The table below covers 8 crystals of space group R3 that contain oxygen. The formation energy, volume per atom, minimum direct gap and lattice parameter c in it were calculated with SCAN, using VASP.

```
crystal     formation energy (eV/atom)  volume per atom (Å³)  minimum direct gap (eV)   c (Å)
YAl3O6                         −3.4765                 9.535                     5.88  13.151
LuAl3O6                        −3.4605                 9.449                     5.95  13.197
Al3InO6                        −2.9729                 9.377                     4.54  13.286
NaLiTaNbO6                     −2.8148                11.368                     3.74  13.859
KLiTaNbO6                      −2.7875                12.457                     3.25  13.990
LiTaNbAgO6                     −2.4640                11.616                     2.52  13.954
ScAlBi2O6                      −2.4286                12.292                     3.31  13.840
LiTaNbHO6                      −2.4209                 9.708                     3.65  14.201
```

Among these crystals, LiTaNbHO6 has the largest lattice parameter c, 14.201 Å, while YAl3O6 has the smallest, 13.151 Å. There's a tendency here. Where the lattice parameter c is larger, the formation energy is usually higher as well. If you compare KLiTaNbO6 with ScAlBi2O6, it goes against the trend. KLiTaNbO6 has the larger lattice parameter c (13.990 Å against 13.840 Å), and still its formation energy (−2.7875 eV/atom) is lower than that of ScAlBi2O6 (−2.4286 eV/atom). The 4 crystals that contain niobium have a mean lattice parameter c of 14.001 Å, and the rest have one of 13.368 Å.

It is worth keeping in mind that some of these crystals exist only on paper. The calculations say nothing about whether each one can actually be made.